Listed below are density of states near the Fermi level and Fermi velocity for 19 crystals of space group P-3m1. None of the values is measured, since all come from PBEsol calculations in VASP 6.6.1.

```
crystal  DOS within 0.2 eV of the Fermi level (states/eV per atom)  mean Fermi velocity (×10⁵ m/s)
NiPt                                                          1.89                             2.3
CrRe2                                                         1.03                             4.4
CoPd                                                          0.81                             3.9
ZrCrSb2                                                       0.62                             3.6
Al2Co                                                         0.61                             4.6
In2Ni                                                         0.59                             6.2
LiTiTe2                                                       0.58                             3.1
MnHgTe2                                                       0.51                             3.7
KAuO2                                                         0.49                             2.7
WMoN2                                                         0.44                             7.4
CuAuSb2                                                       0.42                             8.1
AlAuSn2                                                       0.39                             7.4
CrAuTe2                                                       0.37                             5.2
InAuSn2                                                       0.36                             9.3
AlAuTe2                                                       0.36                             6.9
Al2InPt                                                       0.32                             9.2
AlAg                                                          0.30                             8.6
InAg3                                                         0.29                            10.8
AgAu3                                                         0.28                            12.6
```

Across the table, the density of states near the Fermi level is highest for NiPt and lowest for AgAu3. The two values are 1.89 states/eV per atom and 0.28 states/eV per atom. In most cases, a higher density of states near the Fermi level goes with a lower Fermi velocity. A counterexample is found in CrRe2 and KAuO2. With 1.03 states/eV per atom against 0.49 states/eV per atom, CrRe2 has the higher density of states near the Fermi level. With 4.4 ×10⁵ m/s against 2.7 ×10⁵ m/s, its Fermi velocity is still higher than that of KAuO2.